### Calculated density and mean nearest-neighbour distance for crystals that contain tellurium

The table below lists 8 crystals that contain tellurium with their density and mean nearest-neighbour distance. All of these values come from MACE-MPA-0 calculations run in MACE.

```
crystal	structure	density (g/cm³)	mean nearest-neighbour distance (Å)
LaSmSb2Te2	P4mm	7.12	3.1852
CuGe3Te4	Cmmm	6.45	2.9034
Ag6SbPTe6	R3m	6.34	2.7545
Lu4GeSnTe2	I-4	6.30	2.8179
InGeSbTe4	I-4m2	6.17	2.9873
Ga2TeSe	Fmmm	5.38	2.7232
CsCrAs2Te7	C2	4.56	2.7630
LiY3TeSeS3	P-6	2.85	2.5372
```

If you scan the density column, the top value belongs to LaSmSb2Te2 with 7.12 g/cm³ and the bottom value to LiY3TeSeS3 with 2.85 g/cm³. As a rough pattern, crystals with a larger mean nearest-neighbour distance also tend to have a higher density, though not every pair follows it. InGeSbTe4 and Ag6SbPTe6 go against the trend. InGeSbTe4 has the larger mean nearest-neighbour distance of the two (2.9873 Å versus 2.7545 Å), but its density of 6.17 g/cm³ is lower than the 6.34 g/cm³ we get for Ag6SbPTe6. The 3 crystals that contain antimony have a mean density of 6.54 g/cm³. For the rest, the mean is 5.11 g/cm³. Take Ag6SbPTe6 and CsCrAs2Te7, with mean nearest-neighbour distance values of 2.7545 Å and 2.7630 Å. Those are nearly the same, but the density comes out as 6.34 g/cm³ for Ag6SbPTe6 and 4.56 g/cm³ for CsCrAs2Te7.